The following table gives elastic constant C12, elastic constant C44 and volume per atom for each of 9 crystals of space group Im-3m, as calculated at the PET-OMat-S level in UPET 0.3.1.

| crystal | C12 (GPa) | C44 (GPa) | volume per atom (Å³) |
|---|---|---|---|
| Al4Ni3Rh | 152 | 114.43 | 12.5 |
| La3ScAg4 | 44 | 22.18 | 26.3 |
| Au7W | 146 | 40.45 | 17.8 |
| NiAu4 | 104 | 50.15 | 19.5 |
| Y3Mg4Sc | 36 | 41.70 | 26.4 |
| NbAu7 | 138 | 32.10 | 18.1 |
| TaAg4W3 | 241 | 119.02 | 16.9 |
| Ga4FeIr3 | 153 | 84.35 | 13.8 |
| CoRu7 | 324 | 137.54 | 13.9 |

There is a general tendency for the volume per atom to be smaller in crystals whose elastic constant C12 is higher. Against this trend, TaAg4W3 has a higher elastic constant C12 than Al4Ni3Rh (241 GPa versus 152 GPa), and still the volume per atom of TaAg4W3 is larger: 16.9 Å³ against 12.5 Å³. Among these crystals, Y3Mg4Sc has the largest volume per atom (26.4 Å³), while Al4Ni3Rh has the smallest (12.5 Å³).